The rows hold 10 films that contain phosphorus. Their surface energy and mean nearest-neighbour distance are calculated values, obtained with MACE-MPA-0 in MACE 0.3.16.

```json
[
  {"crystal": "Ge2PNO(010)", "crystal structure": "Cc", "film": "9.3 Å", "surface energy (J/m²)": 0.688, "mean nearest-neighbour distance (Å)": 1.90},
  {"crystal": "CoReP(010)", "crystal structure": "Pnma", "film": "5.7 Å", "surface energy (J/m²)": 2.458, "mean nearest-neighbour distance (Å)": 2.22},
  {"crystal": "BeGeAsP(11-20)", "crystal structure": "R3m", "film": "9.5 Å", "surface energy (J/m²)": 0.634, "mean nearest-neighbour distance (Å)": 2.23},
  {"crystal": "ZnP2(100)", "crystal structure": "Pna2_1", "film": "13.8 Å", "surface energy (J/m²)": 0.578, "mean nearest-neighbour distance (Å)": 2.25},
  {"crystal": "LaCo2P2(101)", "crystal structure": "I4/mmm", "film": "3.5 Å", "surface energy (J/m²)": 1.444, "mean nearest-neighbour distance (Å)": 2.32},
  {"crystal": "Ga3SbAsP(11-20)", "crystal structure": "P3m1", "film": "6.1 Å", "surface energy (J/m²)": 0.496, "mean nearest-neighbour distance (Å)": 2.44},
  {"crystal": "TaP(11-20)", "crystal structure": "WC type", "film": "11.6 Å", "surface energy (J/m²)": 2.014, "mean nearest-neighbour distance (Å)": 2.51},
  {"crystal": "TaNbAsP(11-20)", "crystal structure": "P3m1", "film": "10.1 Å", "surface energy (J/m²)": 1.839, "mean nearest-neighbour distance (Å)": 2.53},
  {"crystal": "ZrRuP(10-10)", "crystal structure": "P-62m", "film": "16.7 Å", "surface energy (J/m²)": 1.988, "mean nearest-neighbour distance (Å)": 2.53},
  {"crystal": "In5Sb2AsP2(11-20)", "crystal structure": "R3m", "film": "4.4 Å", "surface energy (J/m²)": 0.351, "mean nearest-neighbour distance (Å)": 2.61}
]
```

The mean nearest-neighbour distance ranges from 1.90 Å for Ge2PNO(010) to 2.61 Å for In5Sb2AsP2(11-20). Surface energy and mean nearest-neighbour distance show no clear relation in this table.